## C-axis product of resistivity and mean free path, density of states near the Fermi level and c-axis Drude plasma energy across crystals of space group P-3m1 that contain carbon

For 8 crystals of space group P-3m1 that contain carbon, the c-axis product of resistivity and mean free path, density of states near the Fermi level and c-axis Drude plasma energy were calculated with PBEsol. The calculations were run in VASP, and the results are collected in the table below.

```
crystal  c-axis product of resistivity and mean free path (×10⁻¹⁶ Ω m²)  DOS within 0.2 eV of the Fermi level (states/eV per atom)  c-axis Drude plasma energy (eV)
CrMoC2                                                             10.6                                                       0.45                              4.2
Ti3CN2                                                              7.5                                                       0.37                              6.7
HfNbC2                                                             17.2                                                       0.33                              4.2
TiNb2C3                                                             8.7                                                       0.33                              6.3
ZrNb2C3                                                            11.3                                                       0.31                              5.5
HfNb2C3                                                            13.1                                                       0.30                              5.1
Zr2HfC3                                                            29.8                                                       0.15                              3.3
Hf2TiC3                                                            23.2                                                       0.15                              3.7
```

In the sequence TiNb2C3 0.33 states/eV per atom, ZrNb2C3 0.31 states/eV per atom, HfNb2C3 0.30 states/eV per atom, each replacement down the group lowers the density of states near the Fermi level. In general, the density of states near the Fermi level falls as the c-axis product of resistivity and mean free path rises, though not in every case. The tendency does not hold for HfNbC2 and ZrNb2C3. Of the two, HfNbC2 has the larger c-axis product of resistivity and mean free path, at 17.2 ×10⁻¹⁶ Ω m² compared with 11.3 ×10⁻¹⁶ Ω m². Its density of states near the Fermi level, however, is higher: 0.33 states/eV per atom compared with 0.31 states/eV per atom. A mean density of states near the Fermi level of 0.23 states/eV per atom is found for the 4 crystals that contain hafnium. The rest of the table gives a mean of 0.36 states/eV per atom.